## Table of electron affinity and minimum direct gap for films with (110) faces

Listed here are the electron affinity and minimum direct gap of 11 films with (110) faces, each value calculated with PBEsol in CP2K 2026.2. For the structures I relied on a prior relaxation with r2SCAN.

| crystal | crystal structure | film | electron affinity (eV) | minimum direct gap (eV) |
|---|---|---|---|---|
| TiNiGe(110) | half-Heusler | 11.9 Å | 4.05 | 0.20 |
| TiSnS4(110) | Imma | 5.0 Å | 5.31 | 0.82 |
| Zn2CdO3(110) | I4/mmm | 6.7 Å | 4.80 | 0.83 |
| HfSi2C3(110) | Cmc2_1 | 5.0 Å | 2.68 | 1.08 |
| Sr2HfSiO6(110) | Fm-3m | 8.2 Å | 4.04 | 1.28 |
| CuSi2N3(110) | Cmc2_1 | 9.5 Å | 2.58 | 2.04 |
| AlAs(110) | zinc blende | 4.0 Å | 3.78 | 2.12 |
| TlPbI3(110) | Cmcm | 8.7 Å | 3.53 | 2.44 |
| HfO2(110) | I4_1/amd | 4.2 Å | 2.39 | 2.99 |
| Li2SiO3(110) | Cmc2_1 | 4.7 Å | 1.75 | 3.86 |
| CsKF2(110) | P4/mmm | 5.7 Å | 0.65 | 4.48 |

No crystal here has an electron affinity above that of TiSnS4(110) (5.31 eV) or below that of CsKF2(110) (0.65 eV). As a rule, the electron affinity falls as the minimum direct gap rises in this table, though not in every case. I note AlAs(110) and HfSi2C3(110) as one departure from the rule. The minimum direct gap of AlAs(110) (2.12 eV) is larger than that of HfSi2C3(110) (1.08 eV), and still its electron affinity, 3.78 eV, is larger than 2.68 eV.